The table lists mean nearest-neighbour distance, formation energy, band gap and density for 8 crystals of space group Pc. All values were calculated with r2SCAN in VASP 6.6.1.

```
crystal     mean nearest-neighbour distance (Å)  formation energy (eV/atom)  band gap (eV)  density (g/cm³)
ZrWTe4                                     2.76                       −0.22            0.0              7.7
Zn2SiGeSb4                                 2.61                       −0.02            0.3              5.3
ZnSiSbAs                                   2.44                       −0.12            0.9              4.9
Cu3AsSe4                                   2.38                       −0.15            0.0              5.7
Li2ZnSnS4                                  2.37                       −1.07            2.8              3.2
ZnCd2WN4                                   1.99                       −0.24            1.8              7.7
LuTaO4                                     1.96                       −3.52            4.1              9.5
ZnAg2SiSO3                                 1.94                       −1.38            1.3              5.5
```

- At 2.76 Å, the mean nearest-neighbour distance of ZrWTe4 is the largest in the table. The smallest is that of ZnAg2SiSO3, at 1.94 Å.
- A larger mean nearest-neighbour distance mostly goes with a higher formation energy here.
- Compare ZrWTe4 (mean nearest-neighbour distance 2.76 Å, formation energy −0.22 eV/atom) with ZnSiSbAs (mean nearest-neighbour distance 2.44 Å, formation energy −0.12 eV/atom). ZrWTe4 has the larger mean nearest-neighbour distance, yet the lower formation energy.